For 12 crystals that contain calcium, I calculated the band gaps with PBEsol+D3 as implemented in GPAW 26.7.0. The results are collected in the following table. I took the geometries from a prior relaxation with PBE. The mean atomic mass follows from the formula alone and is not a result of the calculations.

```
crystal	structure	band gap (eV)	mean atomic mass (u)
Ca2HN	P-3m1	1.57	23.79
CaLiAlP2	Pmmm	0.00	27.19
CaZn3O4	Amm2	1.14	37.53
CaBe2Ge2	P4/nmm	0.00	40.67
CaGa2Si2	I4/mmm	0.00	47.14
CaMgI2F2	R-3m	3.11	59.36
CaZn2TeS2	Imm2	0.51	60.43
CaGa4	C2/m	0.00	63.79
CaZnI2F2	R-3m	2.91	66.21
CaCdI2F2	R-3m	2.52	74.05
CaZn3Te4	Amm2	1.05	93.33
CaMg2Bi2	P-3m1	0.37	101.33
```

Of the crystals in the table, 3 contain fluorine. Their mean band gap is 2.85 eV, while that of the others is 0.52 eV. I could not identify a clear trend linking the band gaps to the mean atomic masses in this set.